### Elastic constant C12, mean nearest-neighbour distance, Poisson's ratio and elastic constant C11 of crystals of three elements, calculated values

Below are 6 crystals of three elements with their elastic constant C12, mean nearest-neighbour distance, Poisson's ratio and elastic constant C11. The values were calculated with PBEsol, using GPAW 26.7.0.

```
crystal,structure,C12 (GPa),mean nearest-neighbour distance (Å),Poisson's ratio,C11 (GPa)
MnZn2Au,P4/mmm,78.1,2.638,0.3495,227.4
Li2InCd,Heusler,32.9,2.851,0.2525,48.7
Ca2LiIn,Heusler,22.3,3.301,0.2143,45.9
Hf3VC4,Pm-3m,111.8,2.260,0.2075,555.4
ScPdSb,half-Heusler,85.4,2.723,0.3014,164.9
AlCo3C,Pm-3m,133.0,1.999,0.2889,506.4
```

Of the crystals in the table, Ca2LiIn has the largest mean nearest-neighbour distance, 3.301 Å, and AlCo3C the smallest mean nearest-neighbour distance, 1.999 Å. In most cases, the crystal with the larger mean nearest-neighbour distance has the lower elastic constant C11. An exception is Hf3VC4: its mean nearest-neighbour distance is larger than that of AlCo3C (2.260 Å against 1.999 Å), yet its elastic constant C11 is higher (555.4 GPa against 506.4 GPa).